Below are the minimum optical phonon frequency, Young's modulus and Debye temperature of 15 crystals of space group C2/m that contain oxygen, all calculated with MACE-MPA-0+D3(BJ) using MACE.

| crystal | min. optical phonon at Γ (cm⁻¹) | Young's modulus (GPa) | elastic Debye temperature (K) |
|---|---|---|---|
| MgSiO3 | 165 | 178 | 683.0 |
| Zr3GeO8 | 46 | 226 | 579.9 |
| MgZn6O7 | 122 | 201 | 537.5 |
| Ce3ZrO8 | 60 | 185 | 451.1 |
| YGaO3 | 51 | 138 | 449.3 |
| AlInCu2O4 | 82 | 136 | 433.3 |
| La2LuAlO6 | 86 | 177 | 424.1 |
| Ce3HfO8 | 49 | 179 | 415.4 |
| Ce3TiO8 | -215 | 148 | 411.5 |
| LuScO3 | 93 | 129 | 371.4 |
| ScInCu2O4 | 80 | 99 | 363.9 |
| Sr2TaBiO6 | 30 | 124 | 341.1 |
| Zn2GePb2O8 | 60 | 80 | 290.9 |
| LaTaPb2O6 | -35 | 102 | 275.6 |
| LiHf2BiO6 | -36 | 59 | 242.4 |

The Young's modulus is highest for Zr3GeO8 (226 GPa) and lowest for LiHf2BiO6 (59 GPa). Where the Young's modulus is higher, the Debye temperature is mostly higher too. An exception to this is Ce3HfO8. Its Young's modulus (179 GPa) is higher than that of YGaO3 (138 GPa), yet its Debye temperature (415.4 K) is lower than the 449.3 K of YGaO3. A pair with almost equal Young's modulus is MgSiO3 and La2LuAlO6, at 178 GPa and 177 GPa. Their Debye temperature differs clearly, at 683.0 K and 424.1 K. Along Ce3TiO8 148 GPa, Ce3ZrO8 185 GPa, Ce3HfO8 179 GPa, where one element moves down its group, the Young's modulus follows no steady trend. Where the table shows a negative frequency, I read it as an imaginary one. It tells me that the structure, as built, is not stable.